For 10 point defects in crystals that contain oxygen, the following table gives the maximum gap near the Fermi level and maximum atomic spin moment as calculated with PBEsol+U in SIESTA 5.4.2. The crystal structures had been relaxed beforehand with PBEsol.

```
crystal,crystal structure,defect,max. gap near the Fermi level (eV),max. spin moment of an atom (μB)
CaCdMo2O8,I-4,"Ta-doped, cell of 24 atoms",2.440,0.132
LiTaO3,R3c,"Ti-doped, cell of 40 atoms",3.518,0.127
AlFeBi2O6,R3,"Zn-doped, cell of 40 atoms",2.096,4.101
TiSiO4,C2,"Ga-doped, cell of 36 atoms",4.120,0.155
MnWO4,P2/c,"Nb-doped, cell of 24 atoms",1.236,4.459
LiMgVO4,Cmcm,"V vacancy, cell of 27 atoms",1.549,1.273
HfTiO4,Cm,25% Nb,2.981,0.430
Sr2TiO4,Immm,"Sr vacancy, −0.75% biaxial strain in the (100) plane, cell of 34 atoms",2.567,0.225
TiO2,P6_222,"Al-doped, cell of 27 atoms",3.708,0.162
BaSrTi2O6,P4mm,"Ti vacancy (site 1 of 2), cell of 29 atoms",2.051,0.633
```

If you sort the crystals by maximum atomic spin moment, the maximum gap near the Fermi level generally falls as you go, if not at every single step. Not all crystals follow this pattern. The maximum atomic spin moment is larger for Ga-doped TiSiO4 (0.155 μB) than for Ti-doped LiTaO3 (0.127 μB), whereas the maximum gap near the Fermi level of Ga-doped TiSiO4 (4.120 eV) is larger than that of Ti-doped LiTaO3 (3.518 eV). Comparing HfTiO4 with 25% Nb with Ta-doped CaCdMo2O8 gives a further exception. Although HfTiO4 with 25% Nb has the larger maximum atomic spin moment of the two (0.430 μB versus 0.132 μB), its maximum gap near the Fermi level is larger: 2.981 eV for HfTiO4 with 25% Nb and 2.440 eV for Ta-doped CaCdMo2O8.